Using PBEsol in Quantum ESPRESSO, we calculated the maximum shift of a host atom and gap between filled and empty levels of 9 tellurium vacancies in crystals that contain tellurium, and the results are collected in the table below.

```
crystal	crystal structure	defect	max. shift of a host atom (Å)	gap between filled and empty levels (eV)
CdHg2Te3	P3m1	Te vacancy (next to 1 Cd and 3 Hg), cell of 23 atoms	3.9	0.297
YInTeSe	R3m	Te vacancy, cell of 27 atoms	1.0	0.693
Zn2HgTe2Se	I-4m2	Te vacancy, cell of 29 atoms	1.0	0.570
Mg3Zn5Te8	Pmm2	Te vacancy (site 5 of 5), cell of 31 atoms	0.8	1.108
Te	P3_221	Te vacancy, cell of 26 atoms	0.7	0.000
Zn2TeS	P3m1	Te vacancy (site 3 of 3), cell of 35 atoms	0.7	0.290
MgPbTeSe	R3m	Te vacancy, cell of 27 atoms	0.4	0.439
KInTe2	I4/mcm	Te vacancy, cell of 31 atoms	0.4	0.761
WTeSe	–	Te vacancy, sheet, cell of 35 atoms	0.2	1.100
```

Plotting the gap between filled and empty levels against the maximum shift of a host atom for these crystals would give a scatter with no clear trend. The gap between filled and empty levels spans the range from 0.000 eV for the Te vacancy in Te to 1.108 eV for the Te vacancy in Mg3Zn5Te8.